**Crystals of three elements: formation energy, density and mean nearest-neighbour distance**

The table below lists formation energy, density and mean nearest-neighbour distance for 10 crystals of three elements, calculated with r2SCAN in the unnamed plane-wave code.

```
crystal   structure  formation energy (eV/atom)  density (g/cm³)  mean nearest-neighbour distance (Å)
ScTl3C3    P6_3/mmc                        0.97              9.7                                2.349
SiGe3Pb2       P3m1                        0.21              6.7                                2.579
AlCo2Mo      P4/mmm                       −0.19              8.4                                2.474
La4MgZn3      Im-3m                       −0.26              5.9                                3.293
ZnPbTe2         R3m                       −0.38              5.9                                2.772
B6SbN5           Cm                       −0.46              4.4                                1.612
Cd2SeS       P4/mmm                       −0.69              6.4                                2.784
Zn3CdS4        P3m1                       −0.93              4.3                                2.353
Mg6SeS5       P-62m                       −1.62              2.9                                2.592
Mg5ZnO6        Amm2                       −2.69              3.5                                2.006
```

In most pairs of crystals, the one with the higher density also has the higher formation energy. The tendency does not hold for Cd2SeS and La4MgZn3. Although Cd2SeS has the higher density, 6.4 g/cm³ compared with 5.9 g/cm³, its formation energy of −0.69 eV/atom is lower than the −0.26 eV/atom of La4MgZn3. ScTl3C3 has the highest formation energy here, at 0.97 eV/atom, and Mg5ZnO6 the lowest, at −2.69 eV/atom. The 3 crystals that contain magnesium have a mean formation energy of −1.52 eV/atom, the others one of −0.21 eV/atom.